### The outward shift of the neighbours and maximum atomic spin moment of point defects in crystals that contain phosphorus

The table below lists the outward shift of the neighbours and maximum atomic spin moment of 15 point defects in crystals that contain phosphorus, all calculated with r2SCAN in VASP.

\begin{tabular}{lrrrr}
\hline
crystal & crystal structure & defect & mean outward shift of neighbours (Å) & max. spin moment of an atom (μB) \\
\hline
Ga3In3AsP5 & P3m1 & P-on-Ga antisite (site 2 of 3), cell of 36 atoms & 0.03 & 0.0 \\
Al4Sb2AsP & R3m & Sb-on-Al antisite (next to 1 As and 3 P), cell of 32 atoms & 0.20 & 0.0 \\
Al3AsP2 & P3m1 & As vacancy, cell of 23 atoms & -0.18 & 0.1 \\
K4ZnP2 & R-3m & Zn-on-P antisite, cell of 28 atoms & 0.21 & 0.1 \\
Al3GaInP5 & R3m & P vacancy (site 2 of 5), cell of 29 atoms & -0.17 & 0.1 \\
Al3GaP4 & Amm2 & P vacancy (next to 4 Al), cell of 31 atoms & -0.16 & 0.1 \\
Al4As3P & Pmm2 & P vacancy, cell of 31 atoms & -0.18 & 0.1 \\
Al3SbP2 & Cc & Sb vacancy, cell of 35 atoms & -0.23 & 0.1 \\
Li14P2N6O3 & P-3 & Li vacancy (9-fold site), cell of 24 atoms & -0.06 & 0.2 \\
BP & wurtzite & B vacancy, cell of 35 atoms & 0.03 & 0.2 \\
SiP & – & Si-on-P antisite (site 1 of 3), sheet, cell of 36 atoms & 0.08 & 0.3 \\
ZnGaPS & R3m & Ga vacancy, cell of 27 atoms & 0.01 & 0.4 \\
GaIn5P6 & P3m1 & In vacancy (site 3 of 5), cell of 35 atoms & -0.16 & 0.4 \\
YPO4 & I4\_1/amd & Y vacancy, cell of 35 atoms & 0.08 & 0.4 \\
CsSbP2O8 & P-3 & P vacancy, cell of 35 atoms & -0.61 & 0.6 \\
\hline
\end{tabular}

At the top end of the outward shift of the neighbours values sits the Zn-on-P antisite in K4ZnP2 with 0.21 Å. At the bottom end is the P vacancy in CsSbP2O8 with -0.61 Å. The outward shift of the neighbours and the maximum atomic spin moment vary largely independently of each other across the table.